**Calculated maximum gap near the Fermi level and maximum atomic spin moment for point defects in crystals that contain zirconium**

This table holds maximum gap near the Fermi level and maximum atomic spin moment of 9 point defects in crystals that contain zirconium. Each value is a PBEsol result from SIESTA. Before these calculations, all structures had been relaxed with r2SCAN.

```
crystal,crystal structure,defect,max. gap near the Fermi level (eV),max. spin moment of an atom (μB)
Cs2ZrI6,Fm-3m,"Ta-doped, cell of 36 atoms",1.29,0.8
Sr2ZrTiO6,I4/m,"Zr vacancy, cell of 39 atoms",2.25,0.6
ZrO2,P4_2/nmc,12.5% Ag,2.91,0.3
ZrHf3O8,Amm2,"Hf vacancy (site 1 of 2), cell of 23 atoms",2.92,0.7
Ba4Zr3O10,I4/mmm,"Cs-doped, cell of 34 atoms",2.94,0.3
La4Zr3HfO14,R-3m,"H-doped, cell of 44 atoms",3.04,0.2
ZrHfO4,I4_1/a,"Zr vacancy, cell of 23 atoms",3.43,0.7
ZrHfGe2O8,I-4,"In-doped, cell of 24 atoms",3.95,0.1
Zr3HfO8,P-42m,16.7% Y,4.02,0.1
```

The table shows a tendency: a larger maximum atomic spin moment goes mostly with a smaller maximum gap near the Fermi level. The tendency does not always hold. For the Zr vacancy in ZrHfO4, the maximum atomic spin moment is larger than for ZrO2 with 12.5% Ag (0.7 μB against 0.3 μB), and still its maximum gap near the Fermi level is larger (3.43 eV against 2.91 eV).